This table gives density and lattice parameter a for 10 crystals of space group P4/mbm that contain germanium. Calculations done in VASP at the r2SCAN level.

| crystal | density (g/cm³) | a (Å) |
|---|---|---|
| Li2Ge5 | 5.4 | 9.11 |
| CsGeI3 | 4.6 | 8.39 |
| Th3Ge2 | 10.5 | 8.00 |
| Ge2Sn3 | 7.0 | 7.97 |
| Al3Ge2 | 4.3 | 7.57 |
| Li3Ge2 | 3.3 | 7.25 |
| Ga3Ge2 | 6.1 | 6.96 |
| Zn3Ge2 | 6.5 | 6.68 |
| FeGePb | 9.8 | 6.45 |
| GeSeS | 4.9 | 6.02 |

Lattice parameter a and density do not follow each other here in any clear way. Li2Ge5 has the largest lattice parameter a in the table, 9.11 Å. GeSeS has the smallest, 6.02 Å. Th3Ge2 and Ge2Sn3 have nearly the same lattice parameter a (8.00 Å and 7.97 Å). Their densities differ clearly: 10.5 g/cm³ and 7.0 g/cm³.